Below are calculated values of the minimum direct gaps for 10 crystals that contain nitrogen. The method throughout was PBE+D3, run in Quantum ESPRESSO. Before these calculations, all structures were relaxed with PBEsol. The mean atomic mass is not a calculated result. It follows directly from the formula.

```
crystal  structure  mean atomic mass (u)  minimum direct gap (eV)
Sn3N4       P6_3/m                  58.9                    0.183
GaInN2         R3m                  53.1                    0.226
GaN       wurtzite                  41.9                    1.964
Ge3N4       P6_3/m                  39.1                    2.196
Ge3N4        Fd-3m                  39.1                    2.197
SiGe5N8         Pm                  35.9                    2.576
Ge2SiN4     P2_1/m                  32.8                    3.003
Si2GeN4         Cc                  26.4                    3.419
Si3N4       P6_3/m                  20.0                    4.522
BN        wurtzite                  12.4                    8.357
```

Taken across the table, the crystals with the larger minimum direct gap mostly show the lower mean atomic mass. The minimum direct gap drops steadily down the group in Si3N4 4.522 eV, Ge3N4 (P6_3/m) 2.196 eV, Sn3N4 0.183 eV, the rest of the formula staying the same. For minimum direct gap, the extremes are BN at 8.357 eV and Sn3N4 at 0.183 eV, the former being the largest and the latter the smallest in the set.